## Point defects in crystals that contain potassium: gap between filled and empty levels and maximum atomic spin moment

The table lists the gap between filled and empty levels and maximum atomic spin moment of 7 point defects in crystals that contain potassium. All values were calculated with PBE in CP2K. The crystal structures had been relaxed beforehand with a different method, PBEsol.

| crystal | crystal structure | defect | gap between filled and empty levels (eV) | max. spin moment of an atom (μB) |
|---|---|---|---|---|
| K3Ta2NbO9 | P4/mmm | O vacancy (site 2 of 4), cell of 29 atoms | 0.00 | 0.0 |
| KNbO3 | R3m | Hf-doped, cell of 35 atoms | 0.00 | 0.1 |
| K4ZnP2 | R-3m | K vacancy (10-fold site), +1% biaxial strain in the (0001) plane, cell of 27 atoms | 0.00 | 0.2 |
| K2PdBr4 | P4/mmm | 25% Cu | 0.90 | 0.4 |
| K5CuSb2 | R-3m | 14.3% Pb, +1.2% biaxial strain in the (0001) plane | 0.37 | 0.5 |
| KLaC4 | C2 | C vacancy (5-fold site), cell of 23 atoms | 0.45 | 1.5 |
| KMnF3 | cubic perovskite | Cs-doped, cell of 40 atoms | 2.79 | 4.8 |

Crystals with a larger gap between filled and empty levels mostly have a larger maximum atomic spin moment as well. K2PdBr4 with 25% Cu and K5CuSb2 with 14.3% Pb go against this tendency. The gap between filled and empty levels of K2PdBr4 with 25% Cu is larger, at 0.90 eV against 0.37 eV. Yet its maximum atomic spin moment is smaller, at 0.4 μB against 0.5 μB. Among these crystals, the maximum atomic spin moment is largest for Cs-doped KMnF3 (4.8 μB). It is smallest for the O vacancy in K3Ta2NbO9 (0.0 μB).